The table lists density, elastic constant C13 and elastic constant C12 for 14 crystals of four elements, calculated with PET-MAD-S 1.6 in UPET 0.3.1. Whether each of these crystals can actually be made is not settled by such calculations, and some are purely hypothetical.

| crystal | structure | density (g/cm³) | C13 (GPa) | C12 (GPa) |
|---|---|---|---|---|
| NaInICl | P4/mmm | 3.6 | 9.6 | 17 |
| Y3GaCdS7 | P6_3 | 4.4 | 39.3 | 30 |
| Ga2In2Sb3P | R3m | 5.3 | 28.9 | 30 |
| Zn2SnPCl3 | P4/mmm | 4.2 | 23.7 | 36 |
| Al3GaSb2As2 | P3m1 | 4.3 | 28.6 | 40 |
| AlCd2AgSe4 | I-42m | 5.3 | 44.8 | 44 |
| MgZrInRu | P4mm | 7.2 | 64.6 | 55 |
| HgSnPN | P3m1 | 7.2 | 36.9 | 56 |
| Nb2Mo2P3C | P3m1 | 7.1 | 129.2 | 106 |
| YSc3GaN5 | R3m | 5.2 | 84.3 | 118 |
| HfTiTaN3 | P3m1 | 11.7 | 194.2 | 130 |
| Zr2HfAl2N5 | R-3m | 7.6 | 108.8 | 137 |
| TaW2Mo2C5 | P3m1 | 12.4 | 136.2 | 152 |
| Ti4MoC2N3 | R3m | 5.9 | 175.8 | 157 |

Of all entries, TaW2Mo2C5 reaches the highest density, 12.4 g/cm³, while NaInICl has the lowest density, 3.6 g/cm³. On the whole, the density is higher for crystals whose elastic constant C13 is higher. The tendency fails for YSc3GaN5 compared with HgSnPN. Its elastic constant C13 is higher (84.3 GPa against 36.9 GPa), but its density is lower (5.2 g/cm³ against 7.2 g/cm³). Mean density: 8.5 g/cm³ for the 3 crystals that contain molybdenum, 6.0 g/cm³ for the remaining ones.